Mean nearest-neighbour distances of crystals of space group Amm2

For 7 crystals of space group Amm2, the table gives the mean nearest-neighbour distances as calculated with LDA in VASP 6.6.1. We take the mean atomic mass from the formula, so it does not depend on the calculations.

| crystal | mean atomic mass (u) | mean nearest-neighbour distance (Å) |
|---|---|---|
| CaLaAuSi3 | 76.7 | 2.61 |
| AlIn3As4 | 83.9 | 2.53 |
| BaZr2PbO6 | 62.3 | 2.15 |
| Sr2ScNbO6 | 40.9 | 2.08 |
| BaTaNb2O6 | 60.0 | 2.06 |
| BaCaTi2O6 | 36.9 | 2.02 |
| ZrSiO4 | 30.6 | 1.70 |

The mean atomic mass and the mean nearest-neighbour distance follow a common tendency, with a higher mean atomic mass generally going with a larger mean nearest-neighbour distance. Compared with CaLaAuSi3, AlIn3As4 has a higher mean atomic mass (83.9 u against 76.7 u) but a smaller mean nearest-neighbour distance (2.53 Å against 2.61 Å), contrary to the trend. With 2.61 Å, CaLaAuSi3 tops the table in mean nearest-neighbour distance, and ZrSiO4 comes last with 1.70 Å.